**Films that contain vanadium: mean nearest-neighbour distance, surface energy, density of states near the Fermi level and work function**

Here are 13 films that contain vanadium, with their mean nearest-neighbour distance, surface energy, density of states near the Fermi level and work function as calculated with PBEsol using VASP.

\begin{tabular}{lrrrrrr}
\hline
crystal & crystal structure & film & mean nearest-neighbour distance (Å) & surface energy (J/m²) & DOS within 0.2 eV of the Fermi level (states/eV per atom) & work function (eV) \\
\hline
VIr(110) & P4/mmm & 5.8 Å & 2.586 & 3.34 & 1.24 & 4.918 \\
V2AlC(11-20) & P6\_3/mmc & 5.8 Å & 2.116 & 3.13 & 0.60 & 4.007 \\
ZrVC2(11-20) & R-3m & 6.2 Å & 2.005 & 3.00 & 0.41 & 3.541 \\
TaVRu2(110) & P4/mmm & 6.2 Å & 2.564 & 2.93 & 1.03 & 4.771 \\
VC(11-20) & WC type & 8.4 Å & 2.001 & 2.81 & 0.63 & 3.898 \\
VNi2(110) & Immm & 6.1 Å & 2.413 & 2.55 & 0.97 & 4.953 \\
ZrVN2(10-10) & R-3m & 4.5 Å & 1.973 & 2.51 & 0.65 & 3.871 \\
VSiC2(11-20) & R3m & 6.2 Å & 1.844 & 2.32 & 0.34 & 4.576 \\
V3Co2RuSi3(100) & Imm2 & 7.7 Å & 2.266 & 2.11 & 0.86 & 4.490 \\
VO2(001) & P4\_2/mnm & 4.2 Å & 1.800 & 1.64 & 0.36 & 4.784 \\
TiVCN(110) & P4/mmm & 8.3 Å & 1.997 & 1.52 & 0.57 & 3.693 \\
LiVO2(11-20) & R-3m & 4.1 Å & 1.915 & 1.51 & 0.23 & 3.101 \\
NbVO4(100) & I-4m2 & 7.7 Å & 1.899 & 0.77 & 0.53 & 4.436 \\
\hline
\end{tabular}

Looking at mean nearest-neighbour distance alone, VIr(110) leads with 2.586 Å, and VO2(001) trails with 1.800 Å. By and large, the higher the density of states near the Fermi level, the larger the mean nearest-neighbour distance. The tendency has exceptions, among them ZrVN2(10-10) and ZrVC2(11-20). Although the density of states near the Fermi level of ZrVN2(10-10) is higher, at 0.65 states/eV per atom against 0.41 states/eV per atom, its mean nearest-neighbour distance is smaller: 1.973 Å against 2.005 Å. VO2(001) and LiVO2(11-20) break the pattern too: VO2(001) has the higher density of states near the Fermi level of the two (0.36 states/eV per atom against 0.23 states/eV per atom), yet its mean nearest-neighbour distance of 1.800 Å is smaller than the 1.915 Å of LiVO2(11-20).